### Crystals of space group Cmcm that contain oxygen and their calculated density, maximum zone-centre phonon frequency without LO shift and minimum optical phonon frequency

The table lists the density, maximum zone-centre phonon frequency without LO shift and minimum optical phonon frequency of 6 crystals of space group Cmcm that contain oxygen, all calculated with CHGNet 0.3.0 in the chgnet package.

| crystal | density (g/cm³) | max. phonon at Γ, no LO shift (cm⁻¹) | min. optical phonon at Γ (cm⁻¹) |
|---|---|---|---|
| CuSeO4 | 4.55 | 696 | -37.70 |
| NbAsO4 | 4.73 | 742 | -172.92 |
| BiAsO4 | 5.93 | 761 | -102.03 |
| CdSeO4 | 4.66 | 794 | -38.96 |
| MgSeO4 | 3.63 | 839 | 97.65 |
| K2SeOF4 | 3.03 | 893 | -25.79 |

BiAsO4 has the highest density in the table, 5.93 g/cm³, while K2SeOF4 has the lowest, 3.03 g/cm³. On the whole, the crystals with a higher minimum optical phonon frequency are the ones with a lower density. BiAsO4 breaks this: its minimum optical phonon frequency is higher than that of NbAsO4, -102.03 cm⁻¹ against -172.92 cm⁻¹, yet its density is higher, 5.93 g/cm³ against 4.73 g/cm³. In this table, a negative phonon frequency stands for an imaginary one. An imaginary frequency means the structure is not stable in this form.